A table of crystals of space group P4_2/mnm with their band gap and mean nearest-neighbour distance

The table lists 12 crystals of space group P4_2/mnm with their band gap and mean nearest-neighbour distance. All values were calculated with PBEsol in VASP.

| crystal | band gap (eV) | mean nearest-neighbour distance (Å) |
|---|---|---|
| TiNi4As2 | 0.00 | 2.3642 |
| LuPt4P2 | 0.00 | 2.4148 |
| HfNb2O6 | 0.00 | 2.0063 |
| ScN | 1.95 | 2.0847 |
| KO | 1.81 | 2.0352 |
| Ta2Al | 0.00 | 2.6412 |
| Be | 0.00 | 2.1458 |
| CdS | 1.18 | 2.4984 |
| CdO | 0.00 | 2.1656 |
| PbO2 | 0.00 | 2.1742 |
| MoO2 | 0.00 | 1.9923 |
| MnO2 | 0.00 | 1.8670 |

Ta2Al has the largest mean nearest-neighbour distance in the table, at 2.6412 Å. MnO2 has the smallest mean nearest-neighbour distance, at 1.8670 Å. Knowing the band gap of a crystal here does not help to guess its mean nearest-neighbour distance.

Expect PBEsol band gaps to be smaller than measured ones, as a rule.